**Crystals that contain lead and their calculated volume per atom and density**

For 14 crystals that contain lead we calculated the volume per atom and density with PBEsol, using VASP, and the results are collected in the table below. The mean atomic mass listed in the table is taken from the formula rather than from the calculations.

```
crystal       structure  volume per atom (Å³)  mean atomic mass (u)  density (g/cm³)
Si7PbC8            P3m1                  11.2                  31.2             4.63
Mg8GePb3          Pm-3m                  25.2                  74.1             4.88
Si3Ge2PbC2         Pmm2                  17.8                  57.6             5.38
SiPbAs2             R3m                  26.8                  96.3             5.97
MgPbO2           P4/nmm                  18.0                  65.9             6.07
V3PbO8             Cmmm                  10.8                  40.7             6.23
Sn4PbTe3S2         I4mm                  29.0                 112.9             6.46
Pb2TeS             C2/m                  29.4                 143.5             8.10
TiMnPb2O6        P4/mmm                  11.6                  61.3             8.77
FePb2BiO6         Fm-3m                  13.5                  77.5             9.56
CaHf2Pb2         P4/nmm                  27.4                 162.3             9.83
Pb6O              P-31c                  26.5                 179.9            11.29
AuPb2            I4/mcm                  25.4                 203.8            13.32
Au2Pb       cubic Laves                  20.9                 200.4            15.89
```

- As a rule, though not in every case, the crystals with a higher mean atomic mass are also those with a larger volume per atom.
- AuPb2 and Sn4PbTe3S2 run against this tendency. Although the mean atomic mass of AuPb2 is higher, 203.8 u as against 112.9 u, its volume per atom (25.4 Å³) is smaller than that of Sn4PbTe3S2 (29.0 Å³).
- The same holds for Au2Pb relative to SiPbAs2, where the mean atomic mass is higher for Au2Pb (200.4 u versus 96.3 u) while the volume per atom is smaller for Au2Pb, at 20.9 Å³ against 26.8 Å³.
- The largest volume per atom in the table belongs to Pb2TeS, at 29.4 Å³, while V3PbO8 has the smallest, at 10.8 Å³.
- The mean volume per atom is 16.1 Å³ among the 5 crystals that contain oxygen and 23.7 Å³ among those that do not.